Crystals of space group P-62m: density, mean nearest-neighbour distance and density of states near the Fermi level

11 crystals of space group P-62m were calculated with LAK in VASP. The table gives their density, mean nearest-neighbour distance and density of states near the Fermi level.

```
crystal,density (g/cm³),mean nearest-neighbour distance (Å),DOS within 0.2 eV of the Fermi level (states/eV per atom)
Ge,6.025,2.91,0.46
YAlNi,5.168,2.71,0.72
HfRhSi,10.709,2.58,0.50
Si,3.439,2.57,0.41
TaAs,10.343,2.55,0.32
Pd6Si2Ge,9.268,2.52,0.24
Al2Ni,4.685,2.51,0.36
Pd2Si,8.986,2.50,0.22
TaP,9.616,2.45,0.31
TaN,13.862,2.10,0.08
Ta2CrN3,11.326,2.03,0.23
```

As a rule, the entries with larger mean nearest-neighbour distances also show higher densities of states near the Fermi level. Compare Ge with YAlNi: mean nearest-neighbour distance 2.91 Å and 2.71 Å, density of states near the Fermi level 0.46 states/eV per atom and 0.72 states/eV per atom. Here the larger mean nearest-neighbour distance comes with the lower density of states near the Fermi level. The mean nearest-neighbour distance ranges from 2.03 Å for Ta2CrN3 to 2.91 Å for Ge. Mean nearest-neighbour distance down the group, one element varied: TaN 2.10 Å, TaP 2.45 Å, TaAs 2.55 Å. Each step is an increase.